Listed are 11 crystals that contain nitrogen with their elastic constant C13, estimated Vickers hardness, maximum zone-centre phonon frequency without LO shift and transverse speed of sound, as calculated in UPET 0.3.1 with PET-MAD-S 1.6.

| crystal | structure | C13 (GPa) | estimated Vickers hardness (GPa) | max. phonon at Γ, no LO shift (cm⁻¹) | transverse speed of sound (km/s) |
|---|---|---|---|---|---|
| In6SbAs3N2 | P3m1 | 43.20 | 3.7 | 524.5 | 2.04 |
| Al3AsPN | P3m1 | 57.06 | 6.9 | 690.9 | 3.82 |
| AlGa2As2N | I-4m2 | 65.14 | 7.8 | 488.6 | 3.23 |
| AlGa2AsN2 | P3m1 | 85.54 | 8.6 | 693.0 | 3.28 |
| AlGa5As2N4 | P3m1 | 79.44 | 8.8 | 742.4 | 3.25 |
| Al2PN | P-4m2 | 112.11 | 10.2 | 628.8 | 4.93 |
| Al3PN2 | P3m1 | 88.06 | 11.4 | 750.4 | 5.07 |
| Al6PN5 | P3m1 | 97.26 | 13.7 | 828.5 | 5.40 |
| GeSn5N8 | R-3m | 90.54 | 16.1 | 774.4 | 3.83 |
| Al5GaN6 | P31m | 95.13 | 18.7 | 725.4 | 5.72 |
| GaBN2 | P3m1 | 121.47 | 19.7 | 1069.7 | 4.99 |

On the whole, a higher estimated Vickers hardness went with a higher elastic constant C13 in this table. The comparison of GeSn5N8 with Al2PN ran the other way. With 16.1 GPa against 10.2 GPa, GeSn5N8 had the higher estimated Vickers hardness, yet its elastic constant C13 of 90.54 GPa was lower than the 112.11 GPa of Al2PN. In elastic constant C13, the table spanned 43.20 GPa (In6SbAs3N2) to 121.47 GPa (GaBN2).